In the following table I have gathered the densities of states near the Fermi level of 7 crystals of three elements, which were obtained from PBEsol calculations carried out in FLEUR. All calculations were done on structures that had previously been relaxed with PBE. Unlike the other columns, the mean atomic mass was not calculated but taken from the formula of each crystal.

| crystal | DOS within 0.2 eV of the Fermi level (states/eV per atom) | mean atomic mass (u) |
|---|---|---|
| BaMgAs (I4/mmm) | 0.569 | 78.85 |
| TaRu3C4 (Cmmm) | 0.644 | 66.53 |
| Ga2CO (P3m1) | 0.132 | 41.86 |
| Ca2InN (Cmcm) | 0.305 | 52.25 |
| TaNbN (P4/nmm) | 0.597 | 95.95 |
| InH2F (P4/mmm) | 0.072 | 33.96 |
| HfWSi2 (Pmc2_1) | 0.603 | 104.62 |

At 0.644 states/eV per atom, the density of states near the Fermi level of TaRu3C4 is the highest in the table, whereas InH2F has the lowest density of states near the Fermi level, with 0.072 states/eV per atom. The density of states near the Fermi level and the mean atomic mass appear to be linked, since a higher density of states near the Fermi level generally comes with a higher mean atomic mass in this set. When TaRu3C4 and TaNbN are compared, the tendency is reversed: TaRu3C4 has the higher density of states near the Fermi level, 0.644 states/eV per atom against 0.597 states/eV per atom, yet its mean atomic mass is lower, 66.53 u against 95.95 u.